Calculated values of the density of states near the Fermi level and defect formation energy are presented for 13 platinum vacancies. The calculations were carried out with VASP at the r2SCAN level.

| crystal | crystal structure | defect | DOS within 0.4 eV of the Fermi level (states/eV per atom) | defect formation energy (eV) |
|---|---|---|---|---|
| PtRu | P4/mmm | Pt vacancy, cell of 31 atoms | 1.31 | 2.03 |
| Pt7Sb | Fm-3m | Pt vacancy (next to 10 Pt and 2 Sb), cell of 31 atoms | 0.91 | 0.31 |
| NbPt8 | I4/mmm | Pt vacancy (next to 1 Nb and 11 Pt), cell of 26 atoms | 0.75 | 1.40 |
| ZrPtSi2 | Pmc2_1 | Pt vacancy, cell of 31 atoms | 0.45 | 2.40 |
| Cu2Pt | I4/mmm | Pt vacancy, cell of 26 atoms | 0.43 | 1.59 |
| In2Pt | antifluorite | Pt vacancy, cell of 23 atoms | 0.42 | 0.40 |
| YGa3Pt | I-4m2 | Pt vacancy, cell of 24 atoms | 0.36 | 1.98 |
| Pt3Sn4 | R-3m | Pt vacancy (next to 1 Pt and 7 Sn), cell of 27 atoms | 0.35 | 0.67 |
| MnPtSb | half-Heusler | Pt vacancy, cell of 23 atoms | 0.34 | 2.07 |
| Al3NiCuPt | P4mm | Pt vacancy, cell of 23 atoms | 0.27 | 1.47 |
| Zn3Al2Pt3 | Pm | Pt vacancy (site 2 of 3), cell of 31 atoms | 0.27 | 1.70 |
| Pt4Si3Ge | Pm | Pt vacancy (site 1 of 4), cell of 31 atoms | 0.25 | 1.80 |
| LiCdPtSn | F-43m | Pt vacancy, cell of 31 atoms | 0.25 | 1.86 |

The defect formation energy is highest for the Pt vacancy in ZrPtSi2, at 2.40 eV, and lowest for the Pt vacancy in Pt7Sb, at 0.31 eV. The data provide no clear evidence of a correlation between the defect formation energy and the density of states near the Fermi level. Comparing the Pt vacancy in PtRu with the Pt vacancy in MnPtSb, the defect formation energy is almost unchanged (2.03 eV and 2.07 eV), yet the density of states near the Fermi level separates them clearly, with 1.31 states/eV per atom and 0.34 states/eV per atom.

Only neutral defects are considered, and their energies correspond to atoms being exchanged with the pure elements.